### Calculated formation energy, mean nearest-neighbour distance and density of crystals of space group P4/mmm that contain antimony

In this example we consider 6 crystals of space group P4/mmm that contain antimony. For each of them the formation energy, mean nearest-neighbour distance and density were calculated at the PBEsol level using VASP, and the results are collected in the following table.

<table>
<tr><th>crystal</th><th>formation energy (eV/atom)</th><th>mean nearest-neighbour distance (Å)</th><th>density (g/cm³)</th></tr>
<tr><td>Ca6SbPN2</td><td>-1.138</td><td>2.5552</td><td>3.28</td></tr>
<tr><td>Sr6SbPN2</td><td>-0.924</td><td>2.7395</td><td>4.48</td></tr>
<tr><td>Mg6SbPN2</td><td>-0.740</td><td>2.2820</td><td>3.54</td></tr>
<tr><td>Ba6SbPN2</td><td>-0.720</td><td>2.9251</td><td>5.24</td></tr>
<tr><td>Mg4Sb2Se</td><td>-0.337</td><td>2.8223</td><td>3.77</td></tr>
<tr><td>SrHfSb6</td><td>-0.242</td><td>3.1839</td><td>7.92</td></tr>
</table>

The formation energy ranges from -1.138 eV/atom for Ca6SbPN2 to -0.242 eV/atom for SrHfSb6. When we compare formation energy and mean nearest-neighbour distance, we find that the two tend to rise together: a higher formation energy mostly goes with a larger mean nearest-neighbour distance. The tendency does not hold for every pair. Compare Mg6SbPN2 and Ca6SbPN2: Mg6SbPN2 has the higher formation energy (-0.740 eV/atom against -1.138 eV/atom), while its mean nearest-neighbour distance is smaller (2.2820 Å against 2.5552 Å). The series Mg6SbPN2 -0.740 eV/atom, Ca6SbPN2 -1.138 eV/atom, Sr6SbPN2 -0.924 eV/atom, Ba6SbPN2 -0.720 eV/atom is instructive. Only one element changes, moving down a group of the periodic table, but the formation energy does not change in one direction throughout.